# Films with (110) faces that contain sulfur and their ionisation energy, mean nearest-neighbour distance and band gap

For 13 films with (110) faces that contain sulfur, ionisation energy, mean nearest-neighbour distance and band gap were calculated with the unnamed plane-wave code at the PBEsol level, and the results are collected below.

| crystal | crystal structure | film | ionisation energy (eV) | mean nearest-neighbour distance (Å) | band gap (eV) |
|---|---|---|---|---|---|
| Cs2Pt3Se2S2(110) | Fmm2 | 5.6 Å | 3.5 | 2.531 | 0.3 |
| LaSO(110) | Cmce | 8.0 Å | 3.6 | 2.193 | 1.9 |
| Hf2SO3(110) | – | 11 Å, S at the surface | 4.1 | 2.118 | 0.2 |
| Pb2SeS(110) | P2/m | 3.7 Å | 4.2 | 2.673 | 0.4 |
| CaS(110) | rock salt | 10.0 Å | 4.3 | 2.747 | 1.9 |
| ReMoTe2S2(110) | Imm2 | 10.1 Å | 4.7 | 2.450 | 0.1 |
| Pb7Se2S5(110) | C2/m | 8.2 Å | 4.7 | 2.734 | 1.0 |
| Na2PS3(110) | C2/m | 11.1 Å | 5.0 | 2.285 | 2.8 |
| Cu2SiS3(110) | Cmc2_1 | 5.4 Å | 5.4 | 2.143 | 0.7 |
| Mg5Zn5Te6S4(110) | – | 11 Å, S at the surface | 5.5 | 2.479 | 1.5 |
| Cd2TeS(110) | – | 9 Å, S at the surface | 5.5 | 2.580 | 1.0 |
| InAgS2(110) | Pna2_1 | 10.6 Å | 5.9 | 2.409 | 0.8 |
| AgGaS2(110) | I-42d | 6.0 Å | 6.0 | 2.281 | 1.8 |

Among these crystals, CaS(110) has the largest mean nearest-neighbour distance (2.747 Å) and Hf2SO3(110) the smallest (2.118 Å). Across these crystals, mean nearest-neighbour distance does not follow ionisation energy in any obvious way.